## Lithium-doped crystals compared by distance to the site's neighbours, substitution energy and change in volume per atom

For 7 lithium-doped crystals the table gives distance to the site's neighbours, substitution energy and change in volume per atom. The numbers were calculated with r2SCAN, run in VASP.

| crystal | crystal structure | defect | mean distance to neighbours (Å) | substitution energy (eV) | change in volume (%) |
|---|---|---|---|---|---|
| Na3ClO | Pm-3m | Li-doped, cell of 40 atoms | 1.916 | −0.5 | −1.09 |
| Mg | fcc | Li-doped, cell of 27 atoms | 3.150 | −0.1 | −0.62 |
| CaMg2Bi2 | P-3m1 | Li-doped, cell of 30 atoms | 2.918 | 0.2 | −0.58 |
| MgScGaO4 | R3m | Li-doped, cell of 28 atoms | 1.991 | 4.2 | −0.22 |
| ZnCu | CsCl type | Li-doped, cell of 32 atoms | 2.540 | 0.0 | −0.22 |
| ZnCd3Se4 | P-43m | Li-doped, cell of 32 atoms | 2.537 | 0.2 | 0.09 |
| Ti3Au | Pm-3n | Li-doped, cell of 32 atoms | 2.874 | 3.1 | 0.25 |

Crystals with a larger change in volume per atom tend to have a higher substitution energy as well, though not in every case. The trend fails for Li-doped ZnCu and Li-doped CaMg2Bi2. Li-doped ZnCu leads in change in volume per atom, −0.22 % to −0.58 %, and yet its substitution energy of 0.0 eV is lower than the 0.2 eV of Li-doped CaMg2Bi2. Looking at substitution energy, the range runs from −0.5 eV for Li-doped Na3ClO up to 4.2 eV for Li-doped MgScGaO4.